### Band gap and volume per atom across crystals that contain oxygen

We ran LDA in SIESTA on 8 crystals that contain oxygen. What came out is the band gap and volume per atom you see in the table. Don't count the mean atomic mass as a result. It comes from the formula alone.

```
crystal    structure  band gap (eV)  volume per atom (Å³)  mean atomic mass (u)
Ba3PbO         Pm-3m          0.000                 30.87                127.04
SnPbO2          Pbcm          1.233                 17.65                 89.48
Nb2O5           Pmmn          1.802                 13.62                 37.97
KNO3            Pnma          2.562                 13.45                 20.22
CdHg3O4        Pm-3m          0.000                 13.38                 97.27
CaNb2PbO6     P4/mmm          0.000                 12.63                 52.91
WGeO5           Pmma          0.000                 10.70                 48.07
Li8PbO6          R-3          2.455                  9.08                 23.91
```

Put the band gap next to the mean atomic mass. Mostly, when one goes up, the other goes down. But look at SnPbO2 and WGeO5. SnPbO2 has the larger band gap, 1.233 eV against 0.000 eV. Yet its mean atomic mass is higher: 89.48 u against 48.07 u. With LDA, the band gaps usually come out too small compared to measurement.